This table gives calculated minimum direct gaps for 10 crystals that contain tellurium. The calculations used HSE03 and were run in VASP 6.6.1. Structural relaxation preceded the calculations and was carried out with rev-vdW-DF2. Unlike the other columns, the mean atomic mass is derived from the formula rather than from the calculations.

| crystal | minimum direct gap (eV) | mean atomic mass (u) |
|---|---|---|
| Mo2TeSeS2 (P3m1) | 1.45 | 77 |
| ZnPTe3 (R-3) | 1.16 | 96 |
| GeSb2Te2Se2 (R3m) | 0.57 | 104 |
| CdPTe3 (R-3) | 1.05 | 105 |
| GaInTe2 (P3m1) | 0.57 | 110 |
| GeSb2Te3Se (R3m) | 0.59 | 111 |
| Ge2Sb2Te5 (P-3m1) | 0.40 | 114 |
| GeSb2Te4 (R3m) | 0.36 | 118 |
| GeSnBi2Te5 (R3m) | 0.38 | 139 |
| GeBi2Te4 (R-3m) | 0.75 | 143 |

As a rule, though with some exceptions, the minimum direct gap is smaller for crystals whose mean atomic mass is higher. Against this tendency, the minimum direct gap of GeBi2Te4 is larger than that of Ge2Sb2Te5, 0.75 eV as opposed to 0.40 eV, even though GeBi2Te4 has the higher mean atomic mass of the two (143 u as opposed to 114 u). Values of the minimum direct gap extend from 1.45 eV in the case of Mo2TeSeS2 to 0.36 eV in the case of GeSb2Te4.